Electron affinity, minimum direct gap and ionisation energy across films that contain zinc

This table holds calculated values of electron affinity, minimum direct gap and ionisation energy for 8 films that contain zinc. The calculations used PBE+D3(BJ) and were run in GPAW 26.7.0. The crystal structures had been relaxed with PBEsol before these calculations.

```
crystal           crystal structure                    film  electron affinity (eV)  minimum direct gap (eV)  ionisation energy (eV)
ZnSnBi2(11-20)                  R3m                   4.6 Å                     3.9                      0.6                    4.24
ZnPbPN(11-20)                  P3m1                   3.8 Å                     4.7                      0.7                    5.33
ZnO(10-10)                 wurtzite                  11.2 Å                     4.9                      0.9                    5.78
ZnHgSe2(11-20)                 P3m1                   8.3 Å                     4.3                      1.3                    5.62
ZnTe(10-10)                       –  7 Å, Te at the surface                     3.3                      1.8                    5.15
Zn3Se2S(100)                 Cmc2_1                  17.6 Å                     3.8                      2.0                    5.80
MgZnSe2(11-20)                  R3m                   6.1 Å                     3.5                      2.3                    5.82
MgZn2CdS4(11-20)               P3m1                   7.8 Å                     3.7                      2.5                    6.18
```

In most pairs of crystals, the one with the larger minimum direct gap has the smaller electron affinity. ZnO(10-10) and ZnSnBi2(11-20) go against this tendency. ZnO(10-10) has the larger minimum direct gap (0.9 eV against 0.6 eV), yet its electron affinity, 4.9 eV, is larger than that of ZnSnBi2(11-20), 3.9 eV. ZnO(10-10) reaches the largest electron affinity in the table (4.9 eV), while ZnTe(10-10) has the smallest (3.3 eV).